Calculated with SevenNet-0 in SevenNet, the elastic constant C44, minimum optical phonon frequency and elastic constant C13 of 12 crystals of space group R3m are collected in the table below.

```json
[
  {"crystal": "TiMo2Si2C5", "C44 (GPa)": 22.1, "min. optical phonon at Γ (cm⁻¹)": 42, "C13 (GPa)": 201.2},
  {"crystal": "CaTiO2F2", "C44 (GPa)": 80.8, "min. optical phonon at Γ (cm⁻¹)": 104, "C13 (GPa)": 96.0},
  {"crystal": "Mg2Zn3O5", "C44 (GPa)": 35.6, "min. optical phonon at Γ (cm⁻¹)": 60, "C13 (GPa)": 77.3},
  {"crystal": "Sc2Al2GeC2", "C44 (GPa)": 30.9, "min. optical phonon at Γ (cm⁻¹)": 58, "C13 (GPa)": 70.3},
  {"crystal": "In7Ni4Sb", "C44 (GPa)": 21.9, "min. optical phonon at Γ (cm⁻¹)": 35, "C13 (GPa)": 64.9},
  {"crystal": "ZrTiGe2O6", "C44 (GPa)": 18.9, "min. optical phonon at Γ (cm⁻¹)": 74, "C13 (GPa)": 49.6},
  {"crystal": "Si5Sn3", "C44 (GPa)": 18.4, "min. optical phonon at Γ (cm⁻¹)": 40, "C13 (GPa)": 42.1},
  {"crystal": "Si2Sn2Pb", "C44 (GPa)": 10.4, "min. optical phonon at Γ (cm⁻¹)": 20, "C13 (GPa)": 39.7},
  {"crystal": "Al2In2SbAs3", "C44 (GPa)": 18.6, "min. optical phonon at Γ (cm⁻¹)": 35, "C13 (GPa)": 35.8},
  {"crystal": "ZnNiTe2", "C44 (GPa)": 6.5, "min. optical phonon at Γ (cm⁻¹)": 35, "C13 (GPa)": 30.3},
  {"crystal": "Al2TeC", "C44 (GPa)": 10.8, "min. optical phonon at Γ (cm⁻¹)": 85, "C13 (GPa)": 12.7},
  {"crystal": "K5AuSeC", "C44 (GPa)": 0.0, "min. optical phonon at Γ (cm⁻¹)": 32, "C13 (GPa)": 1.4}
]
```

Crystals with a higher elastic constant C44 mostly have a higher elastic constant C13 as well, though not in every case. Against the tendency, Mg2Zn3O5 shows a higher elastic constant C44 than TiMo2Si2C5 (35.6 GPa vs. 22.1 GPa), while its elastic constant C13 is lower (77.3 GPa vs. 201.2 GPa). At the top of the elastic constant C44 range sits CaTiO2F2 with 80.8 GPa. At the bottom is K5AuSeC with 0.0 GPa. Mean elastic constant C44: 45.1 GPa for the 3 crystals that contain oxygen, 15.5 GPa for all others.

Some of these crystals exist only on paper, and calculations like these do not tell which ones can be made.